This memo covers 6 films with (11-20) faces. Their electron affinity and minimum direct gap were calculated with VASP using vdW-DF-cx, and the results are tabulated below. All structures were first relaxed at the PBE level.

| crystal | crystal structure | film | electron affinity (eV) | minimum direct gap (eV) |
|---|---|---|---|---|
| MgSnAs2(11-20) | R3m | 4.3 Å | 4.2 | 1.3 |
| BaGeF6(11-20) | R-3m | 7.5 Å | 3.4 | 5.7 |
| AlIn2P3(11-20) | P3m1 | 8.2 Å | 4.1 | 1.5 |
| SrMgTeSe(11-20) | R3m | 8.7 Å | 2.9 | 1.8 |
| LaYO3(11-20) | P3m1 | 7.6 Å | 1.9 | 2.7 |
| AlGa2Sb2As(11-20) | P3m1 | 6.5 Å | 4.8 | 0.4 |

Crystals whose minimum direct gap is larger mostly show a smaller electron affinity. Compare BaGeF6(11-20) with SrMgTeSe(11-20): minimum direct gap 5.7 eV against 1.8 eV, electron affinity 3.4 eV against 2.9 eV. Here the larger minimum direct gap comes with a larger electron affinity, contrary to the tendency.